**Elastic constant C12 and lattice parameter a for a set of crystals of the Cu3Au type**

Table 1 lists the elastic constant C12 and lattice parameter a of 11 crystals of the Cu3Au type, calculated at the PBEsol level with VASP 6.6.1.

| crystal | C12 (GPa) | a (Å) |
|---|---|---|
| NaSn3 | 38 | 4.678 |
| LuIn3 | 46 | 4.526 |
| LuTl3 | 49 | 4.644 |
| LuGa3 | 49 | 4.144 |
| Cd3Au | 77 | 4.249 |
| ZrZn3 | 91 | 4.007 |
| Ti3Sn | 119 | 4.109 |
| GaAu3 | 141 | 4.060 |
| GdPt3 | 153 | 4.080 |
| ZnNi3 | 172 | 3.523 |
| AlMo3 | 238 | 3.930 |

There is a clear tendency for the lattice parameter a to be smaller in crystals whose elastic constant C12 is higher. One departure from this trend involves GdPt3 and ZrZn3: although the elastic constant C12 of GdPt3 is higher (153 GPa versus 91 GPa), its lattice parameter a, 4.080 Å, is larger than that of ZrZn3, 4.007 Å.

Among the crystals listed, the largest lattice parameter a is found for NaSn3, at 4.678 Å, while ZnNi3 has the smallest, at 3.523 Å. Down the group, the lattice parameter a increases monotonically (LuGa3 4.144 Å, LuIn3 4.526 Å, LuTl3 4.644 Å).